The table lists Young's modulus and elastic constant C11 for 8 crystals that contain rhenium, calculated with SevenNet-l3i5 in SevenNet.

\begin{tabular}{lrr}
\hline
crystal & Young's modulus (GPa) & C11 (GPa) \\
\hline
ZnRePb2O6 (Fm-3m) & 98.70 & 161.8 \\
Ba2HfReO6 (P4/mmm) & 200.99 & 299.5 \\
ReMoP2 (P-3m1) & 176.20 & 235.8 \\
AgReO4 (I4\_1/a) & 11.33 & 35.1 \\
Fe2Re (P6\_3/mmc) & 326.86 & 456.2 \\
AgRe4 (I4/mmm) & 172.37 & 395.1 \\
Re3MoTe4S4 (R3m) & 41.38 & 72.7 \\
AlCoNiRe (P4mm) & 202.11 & 365.1 \\
\hline
\end{tabular}

A higher elastic constant C11 mostly goes with a higher Young's modulus in this table. The tendency does not hold for AgRe4 compared with Ba2HfReO6. With elastic constant C11 values of 395.1 GPa and 299.5 GPa, their Young's moduli are 172.37 GPa and 200.99 GPa, so the Young's modulus of AgRe4 is lower.